Calculations with PBE in GPAW give the formation energy and density of states near the Fermi level of 9 crystals of three elements. The table collects the results. The column for mean atomic mass is taken from the formula alone, not from the calculations.

| crystal | formation energy (eV/atom) | DOS within 0.2 eV of the Fermi level (states/eV per atom) | mean atomic mass (u) |
|---|---|---|---|
| SrCuO2 (P4/mmm) | -1.6819 | 0.19 | 45.79 |
| LiGa2Pt (Heusler) | -0.6159 | 0.23 | 85.37 |
| AuBiTe2 (P3m1) | -0.0108 | 0.28 | 165.29 |
| CuAg2Sn (Pmmn) | 0.0355 | 0.30 | 99.50 |
| Co2RuSi6 (P-3m1) | -0.3816 | 0.37 | 43.05 |
| HfCrGa4 (Pmmm) | -0.0580 | 0.40 | 84.90 |
| Ni2SbAs (P-6m2) | -0.2460 | 0.56 | 78.52 |
| Ti2GaSi (Pmc2_1) | -0.5787 | 0.69 | 48.39 |
| TaNbMo (P3m1) | -0.0808 | 0.96 | 123.27 |

On the whole, the mean atomic mass is higher where the formation energy is higher. This is a tendency, not a law. Not every pair follows this. Co2RuSi6 has a formation energy of -0.3816 eV/atom, and LiGa2Pt one of -0.6159 eV/atom. The mean atomic mass of Co2RuSi6 is lower, however, at 43.05 u compared with 85.37 u. At the top of the range lies CuAg2Sn, with a formation energy of 0.0355 eV/atom. At the bottom lies SrCuO2, with -1.6819 eV/atom.